Data brief: maximum shift of a host atom and outward shift of the neighbours of point defects in crystals that contain arsenic

Below are maximum shift of a host atom and outward shift of the neighbours of 7 point defects in crystals that contain arsenic. None of the values is measured. They were computed in GPAW with PBEsol+D3(BJ).

```
crystal     crystal structure                                              defect  max. shift of a host atom (Å)  mean outward shift of neighbours (Å)
Ga6As5P                  P3m1    P-on-As antisite (site 1 of 5), cell of 36 atoms                          0.069                                −0.061
Ga2AsP                    R3m                  Ga-on-P antisite, cell of 28 atoms                          0.088                                 0.043
Al3BAs2P2                P3m1  As-on-Al antisite (next to 4 As), cell of 32 atoms                          0.116                                 0.115
Ga5As4P                    Cm          As vacancy (site 4 of 4), cell of 29 atoms                          0.641                                −0.298
Ga5InAs4P2                 Pm          As vacancy (site 1 of 4), cell of 23 atoms                          0.801                                −0.229
AlIn2As3                 P3m1                        Al vacancy, cell of 23 atoms                          0.848                                −0.326
Si3As4                  P-43m                        As vacancy, cell of 27 atoms                          1.440                                −0.515
```

The outward shift of the neighbours and the maximum shift of a host atom tend to move in opposite directions. Crystals with a larger outward shift of the neighbours mostly have a smaller maximum shift of a host atom. Not every pair fits. For the As-on-Al antisite in Al3BAs2P2, the outward shift of the neighbours is 0.115 Å, larger than the −0.061 Å of the P-on-As antisite in Ga6As5P. Its maximum shift of a host atom of 0.116 Å is larger than the 0.069 Å of the P-on-As antisite in Ga6As5P.